Calculations with LDA in GPAW 26.7.0 give the minimum direct gaps of 8 crystals that contain oxygen. The table collects the results. A prior relaxation with PBEsol provided the crystal structures. One column differs in kind. The mean atomic mass follows from the formula and is not a calculated result.

| crystal | structure | mean atomic mass (u) | minimum direct gap (eV) |
|---|---|---|---|
| NaBiO3 | R-3 | 56 | 1.346 |
| KLaSn2O6 | I-42m | 51 | 1.660 |
| KIO3 | P2_1/m | 43 | 2.950 |
| CdSnO3 | Pnma | 56 | 0.821 |
| HfSi3O8 | C2/m | 33 | 3.301 |
| NaMgBO3 | C2/c | 18 | 3.638 |
| Li2AlGaO4 | Pc | 22 | 4.102 |
| Sr2HfTiO6 | Amm2 | 50 | 2.917 |

At the top of the range lies Li2AlGaO4, with a minimum direct gap of 4.102 eV. At the bottom lies CdSnO3, with 0.821 eV. The minimum direct gap and the mean atomic mass tend to move in opposite directions. Where the minimum direct gap is larger, the mean atomic mass is mostly lower. Not every pair follows this. Li2AlGaO4 has a minimum direct gap of 4.102 eV, and NaMgBO3 one of 3.638 eV. The mean atomic mass of Li2AlGaO4 is higher, however, at 22 u compared with 18 u.